Calculated band gaps of crystals of space group Cm

The band gaps given here for 13 crystals of space group Cm are results of PBEsol calculations run in GPAW 26.7.0. The geometries used here come from an earlier relaxation with PBE+D3(BJ). The mean atomic mass is not a result of the calculations but follows from the formula.

| crystal | mean atomic mass (u) | band gap (eV) |
|---|---|---|
| NbWS4 | 67.50 | 0.00 |
| HfPtSe3S | 107.09 | 0.25 |
| W2SeS3 | 90.47 | 0.83 |
| Mo4SeS7 | 57.27 | 0.69 |
| TaNbSe2S2 | 82.65 | 0.00 |
| WMo2S6 | 63.12 | 0.78 |
| SrZrC2I2 | 76.11 | 0.00 |
| ZrHf2Te3Se3 | 118.66 | 0.00 |
| WMoTe4 | 131.70 | 0.68 |
| W3MoSe4S4 | 90.97 | 0.73 |
| Hf2Se3S | 104.33 | 0.24 |
| WMoSe2S2 | 83.64 | 0.85 |
| Ta2WS6 | 82.01 | 0.00 |

The band gap is almost equal for Mo4SeS7 and WMoTe4, at 0.69 eV and 0.68 eV. Their mean atomic masses differ clearly, at 57.27 u and 131.70 u. The band gap and the mean atomic mass appear unrelated across these crystals.

A calculated result does not prove that a crystal can be made. Some of the crystals in this set exist only on paper.